Effective hole mass, formation energy, band gap and mean nearest-neighbour distance of crystals that contain oxygen

The table below lists the effective hole mass, formation energy, band gap and mean nearest-neighbour distance of 9 crystals that contain oxygen, as calculated with PBE in VASP 6.6.1.

| crystal | structure | hole mass (mₑ) | formation energy (eV/atom) | band gap (eV) | mean nearest-neighbour distance (Å) |
|---|---|---|---|---|---|
| Sc2AlGaO6 | R-3 | 1.18 | -2.885 | 4.61 | 1.9638 |
| Ba3MgZn2B3O9F3 | R3 | 2.15 | -2.707 | 3.76 | 1.7699 |
| Li4Ta3NbGe4O20 | Pm | 2.63 | -2.315 | 3.57 | 1.8203 |
| TiO2 | C2/m | 3.71 | -3.077 | 2.72 | 1.8644 |
| Li2Al3AuO6 | C2/m | 0.37 | -2.345 | 2.36 | 1.8955 |
| Ta2O5 | Cmmm | 2.23 | -2.854 | 2.16 | 1.9491 |
| Zr4SN4O | Cm | 0.78 | -1.824 | 2.01 | 2.1005 |
| Zr2HfGeO8 | P-4m2 | 1.44 | -2.860 | 1.01 | 2.0180 |
| GeSn3O8 | Pmmm | 1.60 | -1.586 | 0.45 | 2.0226 |

In general, the mean nearest-neighbour distance decreases as the band gap increases, although the correspondence is not strict. Sc2AlGaO6 departs from this trend. Its band gap is larger than that of TiO2 (4.61 eV against 2.72 eV), yet its mean nearest-neighbour distance is larger (1.9638 Å against 1.8644 Å). Of the crystals listed, Zr4SN4O has the largest mean nearest-neighbour distance, at 2.1005 Å, and Ba3MgZn2B3O9F3 the smallest mean nearest-neighbour distance, at 1.7699 Å.